Calculated maximum atomic spin moment and density of states near the Fermi level for crystals of three elements

Below are 11 crystals of three elements with their maximum atomic spin moment and density of states near the Fermi level. Each value was calculated in FLEUR with WC. Structure relaxation was done with PBEsol prior to the calculations listed here.

```
crystal         structure  max. spin moment of an atom (μB)  DOS within 0.2 eV of the Fermi level (states/eV per atom)
NiHgF3   cubic perovskite                             1.712                                                       0.48
MnWB8                P2/m                             0.606                                                       0.15
HfVO4                R-3m                             0.986                                                       0.49
MnFeNi6            P4/mmm                             3.120                                                       0.76
Ti2CrN3             P-3m1                             1.936                                                       0.47
Fe2CoPt              Cmcm                             2.682                                                       0.82
LaCoSi             P4/nmm                             0.364                                                       0.51
AlFe2W            Heusler                             0.504                                                       0.80
LaFeNi4             P-6m2                             2.527                                                       1.00
CoRhRu2              Pmm2                             0.902                                                       1.18
Mn3InC              Pm-3m                             1.373                                                       0.83
```

Among these crystals, the density of states near the Fermi level of CoRhRu2 is highest, at 1.18 states/eV per atom. The density of states near the Fermi level of MnWB8 is lowest, at 0.15 states/eV per atom. The density of states near the Fermi level does not follow the maximum atomic spin moment in any clear way in these data. For the 4 crystals that contain iron, the density of states near the Fermi level averages 0.84 states/eV per atom. For the remaining crystals it averages 0.59 states/eV per atom.